This table holds Poisson's ratio, transverse speed of sound and bulk modulus for 16 crystals of space group P3m1. The calculations used PET-MAD-S 1.6 as implemented in UPET 0.3.1. Mean atomic masses come from the formulas, not from the calculations.

```
crystal      Poisson's ratio  transverse speed of sound (km/s)  mean atomic mass (u)  bulk modulus (GPa)
Hg2TeS                0.3593                             1.330                140.21               43.18
Ga2BSb3               0.2401                             2.587                 85.92               60.52
TaVN2                 0.4077                             2.279                 64.98              243.23
Al3In3Sb4N2           0.3352                             2.049                 78.37               58.97
Cd2HgS3               0.3935                             1.543                 86.93               58.47
NaAgF2                0.4189                             1.389                 42.21               59.01
Al3CuAg               0.3420                             2.581                 50.47               97.25
AlGa2Sb3              0.2666                             2.330                 88.62               49.60
Al3Ga3Sb5As           0.2580                             2.539                 81.15               53.60
Sc2GaN3               0.3523                             3.140                 33.61              126.53
B4PN3                 0.1639                             8.468                 14.53              279.98
Zn3Hg3Se2S4           0.3480                             1.781                 90.34               59.03
GaBN2                 0.2820                             4.991                 27.14              256.18
Hg6Se5S               0.3627                             1.365                135.87               47.66
K2Sn2SbP              0.2399                             2.101                 78.06               27.58
HfTi2CN2              0.2219                             4.502                 52.37              245.48
```

B4PN3 has the highest bulk modulus, at 279.98 GPa. K2Sn2SbP has the lowest bulk modulus, at 27.58 GPa. The bulk modulus and the transverse speed of sound mostly go together: a higher bulk modulus usually means a higher transverse speed of sound. Not all crystals follow this. NaAgF2 has a higher bulk modulus than AlGa2Sb3, 59.01 GPa against 49.60 GPa. Its transverse speed of sound, 1.389 km/s, is still lower than the 2.330 km/s of AlGa2Sb3. The mean bulk modulus is 201.73 GPa for the 6 crystals that contain nitrogen and 55.59 GPa for the rest.